Calculated values of product of resistivity and mean free path, elastic constant C12 and elastic constant C11 are given below for 8 crystals that contain germanium. All calculations were performed with PBEsol in GPAW.

| crystal | resistivity × mean free path (×10⁻¹⁶ Ω m²) | C12 (GPa) | C11 (GPa) |
|---|---|---|---|
| TiTaGe2 (P4mm) | 10.0 | 92.5 | 220.0 |
| TiWGe2 (P4mm) | 11.6 | 113.3 | 264.3 |
| LiAg2Ge (Heusler) | 11.6 | 76.6 | 94.5 |
| TiTaGe2 (R-3m) | 13.4 | 84.2 | 209.5 |
| ZrTaGe2 (R-3m) | 14.7 | 79.1 | 221.2 |
| Ti3AlGe (Pm-3m) | 18.1 | 9.4 | 275.5 |
| VWSi3Ge (P4mm) | 20.8 | 148.0 | 331.9 |
| WGe (WC type) | 21.0 | 125.0 | 286.6 |

Of the listed crystals, WGe has the largest product of resistivity and mean free path, at 21.0 ×10⁻¹⁶ Ω m², and TiTaGe2 (P4mm) the smallest, at 10.0 ×10⁻¹⁶ Ω m². Where the product of resistivity and mean free path is larger, the elastic constant C11 is usually higher too.

Not all crystals follow this pattern. For LiAg2Ge, the product of resistivity and mean free path is 11.6 ×10⁻¹⁶ Ω m² and thus larger than the 10.0 ×10⁻¹⁶ Ω m² of TiTaGe2 (P4mm), while the elastic constant C11 of LiAg2Ge (94.5 GPa) is lower than that of TiTaGe2 (P4mm) (220.0 GPa). A mean product of resistivity and mean free path of 17.8 ×10⁻¹⁶ Ω m² is found for the 3 crystals that contain tungsten. For the others, the mean is 13.6 ×10⁻¹⁶ Ω m².